Calculations with PBE in VASP supply the formation energy, density and basal-plane product of resistivity and mean free path of the 8 crystals of space group P3m1 gathered in the following table. Unlike the other columns, the mean atomic mass comes from the formula, not from the calculations.

```
crystal,formation energy (eV/atom),density (g/cm³),mean atomic mass (u),basal-plane product of resistivity and mean free path (×10⁻¹⁶ Ω m²)
NbAlN2,-0.8855,5.064,37,16.89
Nb2CO,-0.8543,6.432,53,29.33
Zr2VCN2,-1.2451,6.731,46,10.99
Zr2NbCN2,-1.3352,7.330,53,9.20
NiCuRu,0.1650,9.939,74,5.40
MnFe2Pt,0.1797,11.732,90,5.58
InAuPd3Sn,-0.4259,11.780,125,9.12
NiIrRu2,0.0167,14.067,113,5.80
```

Between NiCuRu and Nb2CO lies the full spread in basal-plane product of resistivity and mean free path, from 5.40 ×10⁻¹⁶ Ω m² to 29.33 ×10⁻¹⁶ Ω m². Where the basal-plane product of resistivity and mean free path is larger, the density is usually lower. For InAuPd3Sn, the basal-plane product of resistivity and mean free path of 9.12 ×10⁻¹⁶ Ω m² exceeds the 5.40 ×10⁻¹⁶ Ω m² of NiCuRu, yet its density is higher, 11.780 g/cm³ against 9.939 g/cm³, contrary to the trend.

Calculations with PBE usually overestimate volumes slightly compared with measurement, so the densities are slightly too low.